This table lists 10 films with (001) faces that contain oxygen. For each one it gives the surface energy and mean nearest-neighbour distance. All values were calculated with PET-MAD-S 1.6 in UPET.

```json
[
  {"crystal": "SiO2(001)", "crystal structure": "P4_12_12", "film": "8.5 Å", "surface energy (J/m²)": 2.2, "mean nearest-neighbour distance (Å)": 1.5832},
  {"crystal": "SiGeO4(001)", "crystal structure": "P2_1", "film": "21.1 Å", "surface energy (J/m²)": 1.7, "mean nearest-neighbour distance (Å)": 1.6455},
  {"crystal": "GeO2(001)", "crystal structure": "P4_12_12", "film": "9.0 Å", "surface energy (J/m²)": 1.7, "mean nearest-neighbour distance (Å)": 1.7127},
  {"crystal": "MgWO4(001)", "crystal structure": "P2/c", "film": "4.9 Å", "surface energy (J/m²)": 0.9, "mean nearest-neighbour distance (Å)": 1.8008},
  {"crystal": "TiO2(001)", "crystal structure": "P2_1/c", "film": "10.0 Å", "surface energy (J/m²)": 0.8, "mean nearest-neighbour distance (Å)": 1.8365},
  {"crystal": "NaIO4(001)", "crystal structure": "I4_1/a", "film": "11.7 Å", "surface energy (J/m²)": 0.3, "mean nearest-neighbour distance (Å)": 1.8999},
  {"crystal": "SrWO4(001)", "crystal structure": "I4_1/a", "film": "8.9 Å", "surface energy (J/m²)": 0.5, "mean nearest-neighbour distance (Å)": 1.9093},
  {"crystal": "WPbO4(001)", "crystal structure": "I4_1/a", "film": "8.9 Å", "surface energy (J/m²)": 0.4, "mean nearest-neighbour distance (Å)": 1.9124},
  {"crystal": "CaTiO3(001)", "crystal structure": "Pnma", "film": "10.7 Å", "surface energy (J/m²)": 1.2, "mean nearest-neighbour distance (Å)": 1.9494},
  {"crystal": "BaO(001)", "crystal structure": "rock salt", "film": "11.2 Å", "surface energy (J/m²)": 0.4, "mean nearest-neighbour distance (Å)": 2.5880}
]
```

The mean nearest-neighbour distance runs from 1.5832 Å for SiO2(001) up to 2.5880 Å for BaO(001). Put the mean nearest-neighbour distance next to the surface energy. Mostly, when one goes up, the other goes down.

The trend isn't perfect. Compare CaTiO3(001) with NaIO4(001). Mean nearest-neighbour distance: 1.9494 Å and 1.8999 Å. Surface energy: 1.2 J/m² and 0.3 J/m². So CaTiO3(001) has the larger mean nearest-neighbour distance, but its surface energy is higher. WPbO4(001) and CaTiO3(001) have nearly equal mean nearest-neighbour distances, 1.9124 Å and 1.9494 Å. Their surface energies differ clearly, 0.4 J/m² and 1.2 J/m².